For 9 point defects in crystals that contain cobalt, the table gives the density of states near the Fermi level and maximum atomic spin moment. These are calculated values, obtained with LDA in GPAW. The crystal structures were relaxed beforehand with PBEsol, a different method from the one used for the values here.

```
crystal      crystal structure                      defect  DOS within 0.4 eV of the Fermi level (states/eV per atom)  max. spin moment of an atom (μB)
Nb3Co3Si2Ge                P-6                      25% Ga                                                      0.895                              0.00
TaCo6W                   P-6m2                    16.7% Pt                                                      0.869                              0.00
TiTaCoRu                  P4mm                      25% Ni                                                      0.993                              0.23
YCo5                    P6/mmm                      10% Ni                                                      1.539                              1.37
Co                         fcc  Zn-doped, cell of 27 atoms                                                      1.237                              1.57
Co3Ir2                   P-6m2                      25% Ni                                                      1.296                              1.65
Co2Pt                CdI2 type                      25% Cu                                                      1.032                              1.70
CsCoCl3               P6_3/mmc                      25% Cu                                                      0.696                              2.43
FeCo                 CsCl type  Pb-doped, cell of 32 atoms                                                      1.049                              2.60
```

Within this table, the density of states near the Fermi level and the maximum atomic spin moment look unrelated. The highest density of states near the Fermi level in the table belongs to YCo5 with 10% Ni, at 1.539 states/eV per atom. At the other end, CsCoCl3 with 25% Cu has the lowest density of states near the Fermi level, at 0.696 states/eV per atom.